## Calculated maximum gap near the Fermi level and maximum atomic spin moment of point defects in crystals that contain oxygen

The table lists maximum gap near the Fermi level and maximum atomic spin moment for 15 point defects in crystals that contain oxygen, calculated with PBE in CP2K 2026.2. Structures used here come from an earlier relaxation with r2SCAN.

```json
[
  {"crystal": "SiO2", "crystal structure": "P4_12_12", "defect": "Si vacancy, cell of 23 atoms", "max. gap near the Fermi level (eV)": 4.325, "max. spin moment of an atom (μB)": 0.9},
  {"crystal": "LaNbO4", "crystal structure": "I4_1/a", "defect": "Ca-doped, cell of 24 atoms", "max. gap near the Fermi level (eV)": 4.158, "max. spin moment of an atom (μB)": 0.1},
  {"crystal": "K2MoO4", "crystal structure": "spinel", "defect": "12.5% V", "max. gap near the Fermi level (eV)": 4.050, "max. spin moment of an atom (μB)": 0.3},
  {"crystal": "Mg2SiO4", "crystal structure": "P-3m1", "defect": "N-doped, cell of 42 atoms", "max. gap near the Fermi level (eV)": 3.966, "max. spin moment of an atom (μB)": 0.8},
  {"crystal": "Mg4SiGeO8", "crystal structure": "P3m1", "defect": "Mg vacancy (site 1 of 2), cell of 27 atoms", "max. gap near the Fermi level (eV)": 3.765, "max. spin moment of an atom (μB)": 0.4},
  {"crystal": "ZrHfO4", "crystal structure": "I4_1/a", "defect": "Hf vacancy, cell of 23 atoms", "max. gap near the Fermi level (eV)": 3.334, "max. spin moment of an atom (μB)": 0.8},
  {"crystal": "Mg2SiSnO6", "crystal structure": "R3", "defect": "B-doped, cell of 40 atoms", "max. gap near the Fermi level (eV)": 3.043, "max. spin moment of an atom (μB)": 0.3},
  {"crystal": "TaInO4", "crystal structure": "P2/c", "defect": "In vacancy, cell of 23 atoms", "max. gap near the Fermi level (eV)": 2.905, "max. spin moment of an atom (μB)": 0.7},
  {"crystal": "LuYTa2O8", "crystal structure": "C2", "defect": "12.5% N", "max. gap near the Fermi level (eV)": 2.681, "max. spin moment of an atom (μB)": 0.8},
  {"crystal": "TiO2", "crystal structure": "Pbcn", "defect": "Li interstitial, cell of 25 atoms", "max. gap near the Fermi level (eV)": 2.528, "max. spin moment of an atom (μB)": 0.2},
  {"crystal": "HfSiN2O", "crystal structure": "P2_1", "defect": "Bi-doped, cell of 30 atoms", "max. gap near the Fermi level (eV)": 1.944, "max. spin moment of an atom (μB)": 0.3},
  {"crystal": "YAlO3", "crystal structure": "R32", "defect": "Ge-doped, cell of 40 atoms", "max. gap near the Fermi level (eV)": 1.817, "max. spin moment of an atom (μB)": 0.5},
  {"crystal": "MgCr2O4", "crystal structure": "I4_1/amd", "defect": "Cr vacancy, cell of 27 atoms", "max. gap near the Fermi level (eV)": 0.826, "max. spin moment of an atom (μB)": 3.0},
  {"crystal": "GeSn3O8", "crystal structure": "R-3", "defect": "Sn vacancy, cell of 23 atoms", "max. gap near the Fermi level (eV)": 0.519, "max. spin moment of an atom (μB)": 0.7},
  {"crystal": "WMoO6", "crystal structure": "P4mm", "defect": "O vacancy (next to 1 W), cell of 31 atoms", "max. gap near the Fermi level (eV)": 0.296, "max. spin moment of an atom (μB)": 0.0}
]
```

No clear relation between maximum gap near the Fermi level and maximum atomic spin moment is seen in this table.